So what's in the table: 10 crystals that contain phosphorus, with density, maximum zone-centre phonon frequency without LO shift and minimum optical phonon frequency for each, worked out using PBE+D3(BJ) in GPAW.

| crystal | structure | density (g/cm³) | max. phonon at Γ, no LO shift (cm⁻¹) | min. optical phonon at Γ (cm⁻¹) |
|---|---|---|---|---|
| GaB3P4 | P-43m | 3.45 | 711.4 | 173.4 |
| GaBP2 | P3m1 | 3.74 | 712.4 | 110.9 |
| ZrPCl | P3m1 | 3.83 | 357.6 | 134.0 |
| SiPbP2 | R3m | 4.85 | 536.3 | 61.0 |
| SiPbP2 | P3m1 | 4.86 | 525.8 | 57.1 |
| In2AsP | R3m | 5.18 | 303.6 | 44.8 |
| GePbP2 | P3m1 | 5.27 | 408.2 | 44.3 |
| NbPBr | P-6m2 | 5.83 | 304.5 | 28.4 |
| CdPTe3 | C2/m | 5.87 | 377.1 | −34.0 |
| HfPI | P3m1 | 7.10 | 305.8 | 81.0 |

- Crystals with a higher density mostly have a lower minimum optical phonon frequency.
- HfPI and In2AsP don't follow the trend. The density of HfPI is 7.10 g/cm³, that of In2AsP 5.18 g/cm³, yet HfPI has the higher minimum optical phonon frequency: 81.0 cm⁻¹ against 44.8 cm⁻¹.
- Of all the crystals listed, HfPI comes out with the highest density, 7.10 g/cm³, while GaB3P4 has the lowest, 3.45 g/cm³.

The convention in the table is simple: imaginary frequencies are shown as negative values. One of those is enough to say the structure isn't stable in this arrangement.